## Maximum shift of a host atom and defect formation energy computed for point defects in crystals that contain cadmium

Listed below are 7 point defects in crystals that contain cadmium together with their maximum shift of a host atom and defect formation energy. All values were obtained from SevenNet-l3i5 calculations performed in SevenNet 0.13.0.

```
crystal         crystal structure                                              defect  max. shift of a host atom (Å)  defect formation energy (eV)
MgZnCd2O4                    P3m1                 Cd-on-Mg antisite, cell of 32 atoms                           0.19                          3.12
CdHgSeS                       R3m                        Cd vacancy, cell of 27 atoms                           0.31                          2.53
Be4CdSe2S3                    R3m                    O interstitial, cell of 41 atoms                           0.59                         -0.44
Mg3Zn3CdHg5S12               P31m          Hg vacancy (site 2 of 3), cell of 23 atoms                           0.30                          2.00
CdS                   zinc blende                    H interstitial, cell of 33 atoms                           0.46                          0.73
CdHg2Se3                     P3m1  Hg-on-Se antisite (next to 4 Hg), cell of 24 atoms                           0.27                          1.10
CdZnS2                       P3m1                    O interstitial, cell of 37 atoms                           0.61                         -0.13
```

A larger maximum shift of a host atom goes, for most of the crystals, with a lower defect formation energy. One case that departs from this is the Cd vacancy in CdHgSeS, whose maximum shift of a host atom of 0.31 Å exceeds the 0.27 Å of the Hg-on-Se antisite in CdHg2Se3, while its defect formation energy of 2.53 eV is higher than the 1.10 eV of the Hg-on-Se antisite in CdHg2Se3. The O interstitial in CdZnS2 shows the largest maximum shift of a host atom in the set, 0.61 Å, while the Cd-on-Mg antisite in MgZnCd2O4 shows the smallest, 0.19 Å. Separating the 3 crystals that contain mercury from the others gives mean values of the maximum shift of a host atom of 0.29 Å and 0.46 Å, respectively.

All defects in this set are neutral. Their energies refer to exchange of atoms with the pure elements.